### Crystals with the zinc-blende structure: band gaps

FLEUR was used with LDA to calculate band gaps. The calculations cover 17 crystals with the zinc-blende structure. The table below gives the results. Before these calculations, the structures had been relaxed with PBEsol. The mean atomic mass is not a calculated result. It follows directly from the chemical formula. With LDA, calculated band gaps usually come out smaller than measured values.

```
crystal  band gap (eV)  mean atomic mass (u)
GeSn              0.00                  95.7
SiC               1.31                  20.0
TiGe              0.15                  60.2
BeS               2.88                  20.5
AlAs              1.36                  51.0
TaGe              0.00                 126.8
CdO               0.00                  64.2
BeSe              2.46                  44.0
CrGe              0.00                  62.3
CuI               1.09                  95.2
SiGe              0.48                  50.4
CdSe              0.32                  95.7
MgO               3.49                  20.2
BeTe              1.86                  68.3
MgTe              2.24                  76.0
HgTe              0.00                 164.1
TaC               0.00                  96.5
```

- The series BeS 2.88 eV, BeSe 2.46 eV, BeTe 1.86 eV replaces one element by the next one down its group. Each step lowers the band gap.
- The band gap and the mean atomic mass mostly move in opposite directions. Where the band gap is larger, the mean atomic mass is usually lower.
- MgTe and SiGe are an example of an exception. Although the band gap of MgTe is larger, at 2.24 eV against 0.48 eV, its mean atomic mass is higher, at 76.0 u against 50.4 u.
- Another exception is CdSe compared with CdO. CdSe has the larger band gap, at 0.32 eV against 0.00 eV. Its mean atomic mass is nonetheless higher, at 95.7 u against 64.2 u.
- Averaged over the 3 crystals that contain beryllium, the band gap is 2.40 eV. Averaged over the others, it is 0.75 eV.